The following maximum atomic spin moment and maximum gap near the Fermi level of 12 point defects in crystals that contain oxygen come from calculations I ran in GPAW 26.7.0 with r2SCAN. I took the structures from an earlier relaxation at the PBEsol level.

| crystal | crystal structure | defect | max. spin moment of an atom (μB) | max. gap near the Fermi level (eV) |
|---|---|---|---|---|
| AlGaIn2O6 | R3 | 25% Zn | 0.1 | 2.8 |
| K3TaNb2O9 | Amm2 | Nb vacancy, cell of 29 atoms | 0.7 | 2.1 |
| CaH12Br2O6 | P321 | Br vacancy, cell of 41 atoms | 0.0 | 3.7 |
| FeOF | Pmn2_1 | Fe vacancy, cell of 23 atoms | 3.9 | 0.3 |
| NaMnO2 | P-1 | Li interstitial, cell of 25 atoms | 4.1 | 1.4 |
| V2NiTe2O10 | P-1 | O vacancy (next to 1 Te and 2 V), cell of 29 atoms | 1.6 | 1.2 |
| NiO | R-3m | Rh-doped, cell of 28 atoms | 1.6 | 1.1 |
| ZnIn4CdO8 | F-43m | 12.5% N | 0.3 | 0.7 |
| BaSrNiWO6 | F-43m | La-doped, cell of 40 atoms | 1.6 | 2.0 |
| GeO2 | P4_12_12 | 25% Ga | 0.2 | 3.8 |
| RbYO2 | R-3m | Ca-doped, cell of 28 atoms | 0.1 | 4.2 |
| Sr2NiTeO6 | I4/m | Lu-doped, cell of 30 atoms | 1.6 | 1.3 |

The maximum atomic spin moment ranges from 0.0 μB for the Br vacancy in CaH12Br2O6 to 4.1 μB for the Li interstitial in NaMnO2. Where the maximum atomic spin moment is larger, the maximum gap near the Fermi level tends to be smaller. The Li interstitial in NaMnO2 and ZnIn4CdO8 with 12.5% N go against this: the Li interstitial in NaMnO2 has the larger maximum atomic spin moment of the two (4.1 μB against 0.3 μB), yet its maximum gap near the Fermi level is larger (1.4 eV against 0.7 eV).